### Table: substitution energy and change in volume per atom of gold-doped crystals

The table lists 18 gold-doped crystals together with their substitution energy and change in volume per atom. All values were calculated with PET-MAD-S 1.6 in UPET 0.3.1.

```
crystal      crystal structure                                                               defect  substitution energy (eV)  change in volume (%)
LiTaO3                     R3c                                           Au-doped, cell of 70 atoms                      12.5                  -0.3
ZnCdO2                    R-3m                                           Au-doped, cell of 28 atoms                       3.4                   2.6
MoP                    WC type                                           Au-doped, cell of 36 atoms                       3.3                   1.4
CaMgHf2P4               P4/mmm                                           Au-doped, cell of 64 atoms                       2.5                  -0.1
Cd3HgSe4                  P3m1                                           Au-doped, cell of 32 atoms                       2.2                  -0.6
HgCdSe2                   P3m1                                           Au-doped, cell of 36 atoms                       2.2                  -0.6
PbTe                 rock salt                                           Au-doped, cell of 32 atoms                       1.7                  -2.0
Mg2Zn4Te3S3                 Cm                                           Au-doped, cell of 36 atoms                       1.7                  -0.2
Pt2MoSi3                Pmc2_1                                           Au-doped, cell of 24 atoms                       1.6                   0.6
HgZnTe2                    R3m                                           Au-doped, cell of 28 atoms                       1.3                   0.1
In2HgSe4                   I-4                                           Au-doped, cell of 35 atoms                       1.3                  -1.0
Pd2Si                   I4/mmm  Au-doped, +1.5% biaxial strain in the (001) plane, cell of 24 atoms                       1.2                   0.5
Li2Sn5                  P4/mbm                                           Au-doped, cell of 28 atoms                       1.2                   0.7
Ge2SnTe2Se                  Cm                                           Au-doped, cell of 24 atoms                       0.1                   1.0
ZnAgPt2                 P4/mmm                                           Au-doped, cell of 32 atoms                       0.1                   0.1
Cu                         fcc                                           Au-doped, cell of 27 atoms                       0.1                   2.4
Ag3Pt               Cu3Au type                                           Au-doped, cell of 32 atoms                       0.0                   0.1
AlAg                      P2/m                                           Au-doped, cell of 32 atoms                      -0.3                   0.1
```

Of all the crystals here, Au-doped LiTaO3 has the highest substitution energy, with 12.5 eV. The lowest substitution energy is found for Au-doped AlAg, with -0.3 eV. The change in volume per atom does not follow the substitution energy in any obvious way. Neither one rises or falls with the other across the table. Of the crystals in the table, 3 contain silver. These have a mean substitution energy of -0.1 eV. The other crystals have a mean of 2.4 eV.

The defects have no charge. When atoms are added or removed, they are exchanged with the pure elements, and the energies are given on that basis.